### Calculated mean nearest-neighbour distance and density of crystals that contain indium

For 15 crystals that contain indium, the mean nearest-neighbour distance and density were calculated with PET-OMAD-S in UPET, and the results are collected in the table.

| crystal | mean nearest-neighbour distance (Å) | density (g/cm³) |
|---|---|---|
| Al2InNi3 (P-3m1) | 2.46 | 7.399 |
| GaInN2 (P-6m2) | 2.07 | 6.731 |
| ScIn5N6 (Cm) | 2.14 | 6.364 |
| InB2N3 (Cmc2_1) | 1.67 | 5.950 |
| Ga2In3Sb3As2 (Imm2) | 2.64 | 5.610 |
| Ga2In4Sb3As3 (P-4m2) | 2.62 | 5.603 |
| LiIn2CuTe4 (I-4) | 2.64 | 5.447 |
| BaInP (I4_1md) | 2.89 | 5.439 |
| Li2InCd (F-43m) | 2.88 | 5.439 |
| In2SbP (Pmm2) | 2.65 | 5.343 |
| AlIn3Sb2As2 (Cm) | 2.63 | 5.303 |
| Al4In3Sb4As3 (R3m) | 2.60 | 4.821 |
| AlIn2As2P (Cm) | 2.46 | 4.775 |
| AlInS3 (R3c) | 2.42 | 4.101 |
| AlGa4InP6 (P3m1) | 2.38 | 3.990 |

Among these crystals, the density is highest for Al2InNi3 and lowest for AlGa4InP6, at 7.399 g/cm³ and 3.990 g/cm³ respectively. Knowing the density of a crystal in this table says little about its mean nearest-neighbour distance. Taking the 3 crystals that contain nitrogen as a group, their mean density is 6.348 g/cm³. The remaining crystals average 5.272 g/cm³.